Listed here are 14 crystals that contain lead together with their density and volume per atom. The values were computed with LDA in VASP.

```
crystal      structure  density (g/cm³)  volume per atom (Å³)
Pd4Ge2SnPb          Cc             10.7                  17.4
TiSnPb2O6         P4mm              8.8                  12.8
Pb3TeSe2          P2/m              8.5                  29.4
Al2SnPbO6       P4/mmm              7.8                  10.1
Sn2Pb3TeSe4       I4mm              7.7                  28.0
Be2Ge2Pb        P4/nmm              7.6                  16.3
SnPbTeS         P4/mmm              7.2                  28.1
CaTi2PbO6       P4/mmm              6.4                  11.4
CsPbI3            Pnma              5.8                  41.2
Si2SnPb           P3m1              5.8                  27.5
Mg2PbBiBr3      P4/mmm              5.7                  29.2
CsPbBr3           Pnma              5.6                  34.3
SiPbP2            P3m1              4.9                  25.2
Si5PbN8             Pm              4.9                  11.2
```

No clear connection between the density and the volume per atom is apparent in these data. The density follows from the mean atomic mass and the volume per atom: the first divided by the second, in u per Å³, and multiplied by 1.6605 to convert to g/cm³. A mean density of 5.2 g/cm³ is found for the 3 crystals that contain silicon, and one of 7.4 g/cm³ for the others. A nearly equal density (7.8 g/cm³ for Al2SnPbO6, 7.7 g/cm³ for Sn2Pb3TeSe4) does not bring an equal volume per atom here: the values are 10.1 Å³ and 28.0 Å³. Volumes from LDA tend to fall slightly below measured values, which makes the densities slightly high. Calculations of this kind do not show whether all of these crystals can be made, and some of them exist only on paper.